Overview of point defects in crystals that contain sodium with calculated maximum atomic spin moment and maximum gap near the Fermi level

Below are 11 point defects in crystals that contain sodium, each with its maximum atomic spin moment and maximum gap near the Fermi level as calculated with r2SCAN in VASP 6.6.1. Before these calculations, we relax all crystal structures with PBEsol.

```
crystal,crystal structure,defect,max. spin moment of an atom (μB),max. gap near the Fermi level (eV)
NaBF4,Cmcm,"Na vacancy, cell of 35 atoms",0.1,9.06
Na2SO4,Cmcm,"Na vacancy (4-fold site), cell of 27 atoms",0.1,5.96
Cs2NaAlCl6,Fm-3m,"Cl vacancy, cell of 29 atoms",0.2,3.11
KNa4Cl5,Immm,"H interstitial, cell of 31 atoms",0.3,3.05
NaLiCrO4,Cmcm,"Ta-doped, cell of 28 atoms",0.3,2.58
NaScO2,R-3m,"Pb-doped, cell of 28 atoms",0.2,2.27
Na2GeO3,Cmc2_1,"Sb-doped, cell of 36 atoms",0.2,2.00
NaAs3H2O9,P-1,"As vacancy (site 1 of 3), cell of 29 atoms",0.9,1.92
NaInSe2,R-3m,14.3% Ti,0.8,1.13
NaMnO2,P-1,"Mn vacancy, cell of 31 atoms",3.6,0.67
Na2PdC2,P-3m1,"Pd-on-Na antisite, −2% biaxial strain in the (0001) plane, cell of 30 atoms",0.3,0.46
```

Ranking the crystals by maximum gap near the Fermi level and by maximum atomic spin moment gives broadly opposite orders, with a larger maximum gap near the Fermi level usually meaning a smaller maximum atomic spin moment. Counter to this tendency, the maximum atomic spin moment of the H interstitial in KNa4Cl5 (0.3 μB) is larger than that of Sb-doped Na2GeO3 (0.2 μB), even though the maximum gap near the Fermi level of the H interstitial in KNa4Cl5 is larger (3.05 eV vs 2.00 eV). The Na vacancy in NaBF4 has the largest maximum gap near the Fermi level in the table, at 9.06 eV, and the Pd-on-Na antisite in Na2PdC2 the smallest, at 0.46 eV.